## Computed maximum gap near the Fermi level and maximum atomic spin moment for point defects in crystals that contain cadmium

Calculations with PBEsol in VASP 6.6.1 supply the maximum gap near the Fermi level and maximum atomic spin moment of 9 point defects in crystals that contain cadmium, which the following table sets side by side.

| crystal | crystal structure | defect | max. gap near the Fermi level (eV) | max. spin moment of an atom (μB) |
|---|---|---|---|---|
| MgCdSeS | P3m1 | Mg vacancy, cell of 35 atoms | 1.4 | 0.23 |
| Li4Cd2SiGeO8 | Pm | Cd vacancy (site 1 of 2), cell of 31 atoms | 2.6 | 0.32 |
| TiCd2SnO6 | R3 | Ti vacancy, cell of 39 atoms | 1.8 | 0.41 |
| ZnBe2CdO4 | Pm | Be vacancy (site 1 of 2), cell of 31 atoms | 1.4 | 0.43 |
| MgCdSiSnO6 | R3 | Au-doped, cell of 40 atoms | 0.8 | 0.49 |
| MgCdSn2O6 | R3 | V-doped, cell of 40 atoms | 1.9 | 0.84 |
| MgCdTe2 | R3m | 25% V, +0.75% biaxial strain in the (0001) plane | 0.6 | 2.50 |
| CdTe | wurtzite | 25% Mn, +1.6% biaxial strain in the (0001) plane | 0.4 | 4.27 |
| MnCd4S5 | R3m | S vacancy (site 1 of 5), cell of 29 atoms | 0.4 | 4.30 |

The table shows an opposing tendency: a larger maximum gap near the Fermi level usually goes with a smaller maximum atomic spin moment. Compare V-doped MgCdSn2O6 with the Mg vacancy in MgCdSeS. The maximum gap near the Fermi level is larger for V-doped MgCdSn2O6, 1.9 eV against 1.4 eV, and still the maximum atomic spin moment of V-doped MgCdSn2O6 is larger: 0.84 μB against 0.23 μB. The mean maximum gap near the Fermi level reaches 1.7 eV in the 5 crystals that contain oxygen and 0.7 eV in the remaining crystals.